**Computed distance to the site's neighbours and change in volume per atom, point defects in crystals that contain indium**

For 11 point defects in crystals that contain indium I calculated the distance to the site's neighbours and change in volume per atom with rev-vdW-DF2, using VASP 6.6.1. The results are in the table.

| crystal | crystal structure | defect | mean distance to neighbours (Å) | change in volume (%) |
|---|---|---|---|---|
| InGe2BiSe5 | P3m1 | 25% Sb | 2.80 | 0.99 |
| ScInGe2Te5 | P3m1 | 20% Sb | 2.72 | −1.06 |
| InBr | Cmcm | Cl-doped, cell of 24 atoms | 3.13 | −0.73 |
| InGe2SbSe5 | P3m1 | Si-doped, cell of 36 atoms | 2.80 | −0.99 |
| NbInTl4S6 | Cm | 16.7% P | 2.41 | −0.89 |
| In2CdSnO6 | P-3m1 | 12.5% Hg | 2.34 | 0.96 |
| InSe | P6_3/mmc | 6.25% Co | 2.71 | −4.42 |
| AlGaIn2Te4 | P3m1 | Ge-doped, cell of 32 atoms | 2.75 | 0.08 |
| In2TeSe | P-6m2 | 12.5% As | 2.62 | −1.41 |
| InGe2SbTe5 | P3m1 | 20% Bi | 2.81 | −0.16 |
| In2SeS | P-6m2 | 12.5% P | 2.51 | −0.33 |

In this set, knowing the change in volume per atom of a crystal tells me little about its distance to the site's neighbours. The change in volume per atom ranges from −4.42 % for InSe with 6.25% Co to 0.99 % for InGe2BiSe5 with 25% Sb.